# Elastic constant C44, elastic constant C13, elastic constant C12 and formation energy of crystals of space group R3m

The table covers 11 crystals of space group R3m. Their elastic constant C44, elastic constant C13, elastic constant C12 and formation energy were not measured but calculated, using PET-MAD-S 1.6 as implemented in UPET.

| crystal | C44 (GPa) | C13 (GPa) | C12 (GPa) | formation energy (eV/atom) |
|---|---|---|---|---|
| RuWC | 133.2 | 257 | 217.04 | 0.182 |
| HfTiSiN | 93.9 | 114 | 84.19 | −1.172 |
| ZnSiSbP | 29.6 | 37 | 65.87 | 0.078 |
| In4B3P7 | 36.7 | 56 | 50.64 | 0.025 |
| Zn2Cd2HgS5 | 16.8 | 45 | 49.79 | −0.753 |
| AlIn4As2P3 | 26.6 | 36 | 44.39 | −0.416 |
| MgSnAsP | 19.7 | 30 | 43.70 | −0.310 |
| InBSbP | 40.9 | 36 | 41.83 | 0.012 |
| AlGa5InSb7 | 23.4 | 24 | 29.23 | −0.231 |
| Ga4InSb4As | 24.8 | 26 | 28.96 | −0.237 |
| Ge5Pb3 | 10.3 | 29 | 24.14 | 0.180 |

The elastic constant C44 and the formation energy showed no clear relation in this table. Of all entries, RuWC had the highest formation energy, at 0.182 eV/atom, and HfTiSiN the lowest, at −1.172 eV/atom.